What follows is a table of 14 point defects in crystals that contain phosphorus. The change in volume per atom and distance to the site's neighbours in it were calculated at the SevenNet-0 level with SevenNet.

```
crystal	crystal structure	defect	change in volume (%)	mean distance to neighbours (Å)
GaIn6P7	R3m	16.7% Ge	-2.2	2.4773
AlIn2P3	P3m1	S-doped, cell of 24 atoms	-0.4	2.5452
In2SbP	P3m1	Hg-doped, cell of 36 atoms	-0.4	2.7223
NbPO5	P4/nmm	Si-doped, cell of 28 atoms	0.4	1.6294
AlGa3P4	Pmm2	Sn-doped, cell of 32 atoms	1.4	2.5500
ZrZn4As2P2	P4/mmm	25% Te	2.6	2.8927
Ga5In2P7	Imm2	10% Hg	1.7	2.5481
AlGa2InP4	Cm	25% Ge	0.4	2.4459
Ga2SbP	R3m	Ge-doped, cell of 32 atoms	0.4	2.5772
TaNb3P4	Pmm2	Hf-doped, −1.2% biaxial strain in the (010) plane, cell of 32 atoms	0.4	2.5851
Ca3Zn2Cu2P4	P-3m1	Ge-doped, cell of 33 atoms	1.0	2.3795
CuPN2	I-42d	As-doped, cell of 40 atoms	1.6	1.8557
ScPO4	I4_1/amd	Ge-doped, cell of 36 atoms	2.3	1.7503
TiMnP2	P-3m1	5.56% Se	0.8	2.5343
```

In this table I can't see any clear relation between change in volume per atom and distance to the site's neighbours.